## Maximum zone-centre phonon frequency without LO shift and volume per atom of crystals of three elements

We ran PET-OMat-S calculations in UPET for 6 crystals of three elements, and the table gives their maximum zone-centre phonon frequency without LO shift and volume per atom.

```
crystal   structure  max. phonon at Γ, no LO shift (cm⁻¹)  volume per atom (Å³)
ZrTiC2         Pmmn                                   646                 11.68
In2Ni6C       Fm-3m                                   596                 12.12
LiSbS2         Pmmm                                   360                 22.97
Ni2AgGe     Heusler                                   212                 13.29
ZnCd3Se4       P3m1                                   208                 28.31
Cd3SnSe4       Cmmm                                   137                 24.72
```

The highest maximum zone-centre phonon frequency without LO shift in the table belongs to ZrTiC2, at 646 cm⁻¹. At the other end is Cd3SnSe4, with 137 cm⁻¹. There is a tendency for the volume per atom to be smaller in crystals whose maximum zone-centre phonon frequency without LO shift is higher.

An exception appears with LiSbS2 (maximum zone-centre phonon frequency without LO shift 360 cm⁻¹, volume per atom 22.97 Å³) and Ni2AgGe (maximum zone-centre phonon frequency without LO shift 212 cm⁻¹, volume per atom 13.29 Å³): the crystal with the higher maximum zone-centre phonon frequency without LO shift, LiSbS2, has the larger volume per atom. For Ni2AgGe and ZnCd3Se4 the maximum zone-centre phonon frequency without LO shift is almost the same, 212 cm⁻¹ and 208 cm⁻¹, but the volumes per atom differ clearly, at 13.29 Å³ and 28.31 Å³.